**Crystals that contain manganese: calculated density and net spin moment per atom**

Calculations with PBEsol in Quantum ESPRESSO supply the density and net spin moment per atom of the 7 crystals that contain manganese gathered in the following table.

| crystal | density (g/cm³) | net moment per atom (μB) |
|---|---|---|
| MnZnTe2 (Cm) | 5.44 | 0.0 |
| Mn3Ge (Cu3Au type) | 8.51 | 1.3 |
| Mn8Cr (I4/mmm) | 8.59 | 0.6 |
| MnFeNi6 (P4/mmm) | 8.97 | 1.2 |
| Li2MnF6 (P-31m) | 3.46 | 0.3 |
| MnAl3Ni4 (Im-3m) | 6.59 | 0.5 |
| Li2MnF6 (P-3m1) | 3.31 | 0.3 |

Broadly, the density and the net spin moment per atom move in the same direction: the higher the one, the larger the other, with some exceptions. Against this tendency, MnZnTe2 has a higher density than Li2MnF6 (P-3m1) (5.44 g/cm³ against 3.31 g/cm³) but a smaller net spin moment per atom (0.0 μB against 0.3 μB). Despite almost equal densities, 8.51 g/cm³ for Mn3Ge and 8.59 g/cm³ for Mn8Cr, the two differ clearly in net spin moment per atom: 1.3 μB against 0.6 μB.